# Crystals of space group R3m and their density, band gap and volume per atom

For 6 crystals of space group R3m, we compute the density, band gap and volume per atom with r2SCAN, using VASP, and collect the results in the table below.

| crystal | density (g/cm³) | band gap (eV) | volume per atom (Å³) |
|---|---|---|---|
| HfTa2Nb2C5 | 11.43 | 0.00 | 11.42 |
| B7Sb3P4 | 4.66 | 0.24 | 14.38 |
| NaSiNO | 2.06 | 0.20 | 16.34 |
| AgAsSe2 | 6.50 | 0.23 | 21.75 |
| Ca4Si5Ge3 | 3.13 | 0.00 | 22.96 |
| Al2Ga2SbAs3 | 4.59 | 0.16 | 24.42 |

Sorting the crystals by band gap does not bring the volume per atom into any clear order.

Whether all of these crystals can be made is a question these calculations do not answer, and some of them exist only on paper.